Crystals of space group Pmmm that contain silicon: calculated maximum zone-centre phonon frequency without LO shift, volume per atom and minimum optical phonon frequency

Using UPET at the PET-MAD-S 1.6 level, we calculated the maximum zone-centre phonon frequency without LO shift, volume per atom and minimum optical phonon frequency of 11 crystals of space group Pmmm that contain silicon. The results are tabulated below.

| crystal | max. phonon at Γ, no LO shift (cm⁻¹) | volume per atom (Å³) | min. optical phonon at Γ (cm⁻¹) |
|---|---|---|---|
| CoNi3Si8 | 425.5 | 12.731 | 143.8 |
| K6SiTe | 157.9 | 56.221 | -43.0 |
| Ti3MoSi4 | 422.3 | 14.439 | -75.1 |
| HfTi2NbSi4 | 384.0 | 15.569 | -99.0 |
| Ta2SiGe | 365.6 | 16.250 | -110.1 |
| ZrTi2NbSi4 | 395.2 | 15.755 | -112.8 |
| ZrHfNb2Si4 | 360.1 | 16.896 | -115.0 |
| Zr2TiNbSi4 | 363.5 | 16.692 | -115.7 |
| Hf2TaNbSi4 | 368.1 | 16.590 | -126.6 |
| TaNbV2Si4 | 432.2 | 14.319 | -147.7 |
| NbVSi2 | 438.1 | 14.418 | -163.2 |

Of the crystals listed, K6SiTe has the largest volume per atom (56.221 Å³) and CoNi3Si8 the smallest (12.731 Å³). Sorting the table by volume per atom shows the maximum zone-centre phonon frequency without LO shift generally decreasing, with some exceptions. NbVSi2 and CoNi3Si8 go against this tendency. NbVSi2 has the larger volume per atom (14.418 Å³ against 12.731 Å³), yet its maximum zone-centre phonon frequency without LO shift is higher (438.1 cm⁻¹ against 425.5 cm⁻¹). By convention, imaginary phonon frequencies are reported here with a minus sign. Their presence shows that the structure, as it stands, is not stable.